Point defects in crystals that contain tin: calculated defect formation energy, outward shift of the neighbours and maximum shift of a host atom

For 15 point defects in crystals that contain tin, the defect formation energy, outward shift of the neighbours and maximum shift of a host atom listed in the table are results of calculations carried out with UPET at the PET-OMat-S level.

```
crystal,crystal structure,defect,defect formation energy (eV),mean outward shift of neighbours (Å),max. shift of a host atom (Å)
Si4SnC5,P3m1,"C vacancy (site 3 of 5), cell of 29 atoms",-0.60,-0.071,0.14
Ge4Sn,C2/m,"Sn-on-Ge antisite (site 2 of 4), cell of 30 atoms",-0.04,0.133,0.14
CaLaSn,P6_3/mmc,"Sn-on-Ca antisite, cell of 36 atoms",0.11,-0.110,0.32
Si5Sn3,P1,"Si vacancy (site 1 of 5), cell of 31 atoms",0.19,-0.349,0.91
SnGeSiC,P3m1,"Ge-on-Si antisite, cell of 36 atoms",0.40,0.050,0.07
Si7Sn,P-43m,"Sn-on-Si antisite (next to 4 Si), cell of 32 atoms",0.48,0.183,0.18
Si11Ge2Sn3,R3m,"Sn-on-Ge antisite (next to 1 Si and 3 Sn), cell of 48 atoms",0.64,0.149,0.15
SnSb2Te4,–,"Sb-on-Sn antisite, sheet, cell of 28 atoms",0.66,-0.028,0.09
Ti3Sn,Cu3Au type,"Ti vacancy, cell of 31 atoms",0.97,-0.016,0.03
SnS2,–,"Sn-on-S antisite, sheet, cell of 36 atoms",1.73,0.029,0.17
InNi3Sn2,P6/mmm,"In vacancy, cell of 35 atoms",1.85,0.048,0.05
Ge4SnTe4S,Cm,"Te vacancy (site 1 of 4), cell of 29 atoms",1.93,-0.133,1.01
Si2GeSnC2,P3m1,"Sn vacancy, cell of 23 atoms",3.55,0.116,0.22
SrSnP,P4/nmm,"Sr vacancy, cell of 23 atoms",3.97,0.038,0.07
GeSnO4,Pmn2_1,"Sn vacancy, cell of 23 atoms",10.84,0.058,0.18
```

The maximum shift of a host atom spans the range from 0.03 Å for the Ti vacancy in Ti3Sn to 1.01 Å for the Te vacancy in Ge4SnTe4S. The maximum shifts of a host atom do not follow the outward shifts of the neighbours in any recognisable way across these crystals.

Only neutral defects are considered, and their energies are stated for atoms exchanged with the pure elements.